None of the values in this table are measured. The volume per atom and density of these 16 crystals of space group F222 come from MACE-MPA-0 calculations carried out in MACE 0.3.16. Unlike the other columns, the mean atomic mass needs no calculation, since the formula alone fixes it.

```
crystal	volume per atom (Å³)	density (g/cm³)	mean atomic mass (u)
VWGe4	14.97	9.7	88
AlGa2Sb2As	22.43	6.0	81
ZrWSi4	14.93	7.2	65
ZrTiSi2Ge2	16.12	5.8	57
TiTaGe4	16.14	8.9	87
Si3GeSn2	20.28	5.4	66
SnSiO4	17.68	3.3	35
ScTaGe4	16.87	8.5	86
HfVAl2Sb2	19.23	7.6	88
TiNbGe4	16.25	7.3	72
ScVAl2Sb2	19.66	5.5	66
CuAuHg2Si2	18.60	10.7	120
Mg2GaIn	21.97	4.4	58
TiAl4Mo	15.76	4.4	42
MgGaIn2	23.34	5.8	81
ZrNiSi2Ge2	15.65	6.2	59
```

- The density runs from 3.3 g/cm³ for SnSiO4 up to 10.7 g/cm³ for CuAuHg2Si2.
- As a rule, the crystals with a higher mean atomic mass also have a higher density, though the rule is not strict.
- MgGaIn2 and ZrWSi4 run against this: MgGaIn2 has the higher mean atomic mass (81 u against 65 u), yet its density is lower (5.8 g/cm³ against 7.2 g/cm³).
- MgGaIn2 is less dense than ZrWSi4 even though its atoms are heavier. The reason is that they take up more room, with a volume per atom of 23.34 Å³ against 14.93 Å³. Density is mean atomic mass over volume per atom, so the extra volume more than offsets the extra mass.
- Si3GeSn2 and ZrTiSi2Ge2 likewise do not follow the tendency. With 66 u, Si3GeSn2 has the higher mean atomic mass (compared with 57 u for ZrTiSi2Ge2), but the density of Si3GeSn2 is lower, 5.4 g/cm³ as opposed to 5.8 g/cm³.
- Why is Si3GeSn2 less dense than ZrTiSi2Ge2 when its atoms are heavier? Its atoms occupy more space (20.28 Å³ against 16.12 Å³ per atom). With density given by mean atomic mass over volume per atom, this difference in volume decides the comparison.